This table covers 12 crystals of three elements. Its columns give the density of states near the Fermi level and Fermi velocity. The numbers come from PBE calculations run in FLEUR MaX-R8.1. Before these calculations, the structures were relaxed. The method used for that step was PBEsol. The average atomic mass is given for reference. It follows from the formula of each crystal.

```
crystal  structure  mean atomic mass (u)  DOS within 0.2 eV of the Fermi level (states/eV per atom)  mean Fermi velocity (×10⁵ m/s)
ZnCoO2        R-3m                  39.1                                                      0.643                            1.40
ZrZn2Al     P4/mmm                  62.2                                                      0.327                            6.09
AlCuRh        P3m1                  64.5                                                      0.462                            5.48
ScCu2Pd     P4/mmm                  69.6                                                      0.844                            3.05
VMn2Sn     Heusler                  69.9                                                      0.614                            2.30
SrZn2Ag     P4/mmm                  81.6                                                      0.530                            5.15
CdSnAs2       R-3m                  95.2                                                      0.548                            7.75
HfTaSi2       Pmmm                 103.9                                                      0.496                            5.99
NbNiPt        Imm2                 115.6                                                      0.692                            4.54
HgSnSe2       R-3m                 119.3                                                      0.391                            7.17
LaMnAu2     P4/mmm                 146.9                                                      0.648                            4.42
HgPbBi2     P4/mmm                 206.4                                                      0.528                            9.78
```

Which crystal has the highest Fermi velocity? The answer is HgPbBi2, with 9.78 ×10⁵ m/s. The lowest Fermi velocity is found for ZnCoO2, with 1.40 ×10⁵ m/s. Now compare the Fermi velocity with the density of states near the Fermi level. Crystals with a higher Fermi velocity mostly have a lower density of states near the Fermi level. This is a tendency, not a strict rule.

Take CdSnAs2 and AlCuRh as a counterexample. Their Fermi velocity values are 7.75 ×10⁵ m/s and 5.48 ×10⁵ m/s. Their density of states near the Fermi level values are 0.548 states/eV per atom and 0.462 states/eV per atom. So CdSnAs2 has the higher Fermi velocity, but its density of states near the Fermi level is higher. Here is one more case that does not follow the tendency. It concerns NbNiPt and VMn2Sn. NbNiPt has a higher Fermi velocity than VMn2Sn (4.54 ×10⁵ m/s and 2.30 ×10⁵ m/s). But NbNiPt has a higher density of states near the Fermi level (0.692 states/eV per atom and 0.614 states/eV per atom).